The following table summarizes calculated density, elastic constant C44 and elastic constant C13 for 9 crystals of space group P-6m2. The calculations employed PET-OMat-S as implemented in UPET 0.3.1.

```
crystal      density (g/cm³)  C44 (GPa)  C13 (GPa)
CrFeB4                   5.3     247.94        105
Zn3Ge3B2C2               5.8      29.59         67
Cr3Ge2                   7.1      57.48        -22
TiNi6Si3Ge3              7.1      81.80        108
Nb2CrN3                  7.5     111.75        129
Fe3Ge2                   7.6      52.51         55
Co5Cu3                   9.0      57.82         91
HfAlWC                  11.3     126.23        126
Pt3Ru3W2                17.6     131.16        187
```

The elastic constant C44 ranges from 29.59 GPa for Zn3Ge3B2C2 to 247.94 GPa for CrFeB4. Crystals with a higher elastic constant C44 tend to have a higher elastic constant C13. This tendency is not without exceptions. Although CrFeB4 has the higher elastic constant C44 (247.94 GPa against 111.75 GPa for Nb2CrN3), its elastic constant C13 of 105 GPa is lower than that of Nb2CrN3, 129 GPa. For the 4 entries that contain germanium, the mean elastic constant C44 amounts to 55.34 GPa, as against 134.98 GPa for the rest.